## Table of maximum atomic spin moment and gap between filled and empty levels for point defects in crystals that contain yttrium

Listed here are 10 point defects in crystals that contain yttrium with their maximum atomic spin moment and gap between filled and empty levels. The values come from calculations with r2SCAN, run in VASP.

| crystal | crystal structure | defect | max. spin moment of an atom (μB) | gap between filled and empty levels (eV) |
|---|---|---|---|---|
| LaY2AlO6 | R3 | 8.33% N | 0.5 | 1.429 |
| YAlO3 | R32 | 4.17% N | 0.5 | 1.460 |
| YNbO4 | C2/c | 6.25% N | 0.5 | 1.244 |
| LaYTa2O8 | C2 | Ta vacancy (site 1 of 2), cell of 23 atoms | 0.4 | 0.937 |
| Cs2YAgF6 | Fm-3m | Cd-doped, cell of 40 atoms | 0.4 | 0.305 |
| Y2O3 | P-3m1 | 11.1% As | 0.3 | 0.000 |
| Y2ScInN4 | Cm | 12.5% Ba | 0.2 | 0.000 |
| YGa2N3 | P3m1 | Zn-doped, cell of 24 atoms | 0.2 | 0.000 |
| LaYO3 | P-3m1 | Ba-doped, cell of 30 atoms | 0.2 | 0.000 |
| Y3Al2InN6 | P31m | 16.7% O | 0.1 | 0.000 |

The 6 crystals that contain oxygen have a mean gap between filled and empty levels of 0.845 eV. The others average 0.076 eV. The maximum atomic spin moment and the gap between filled and empty levels mostly rise together in this table.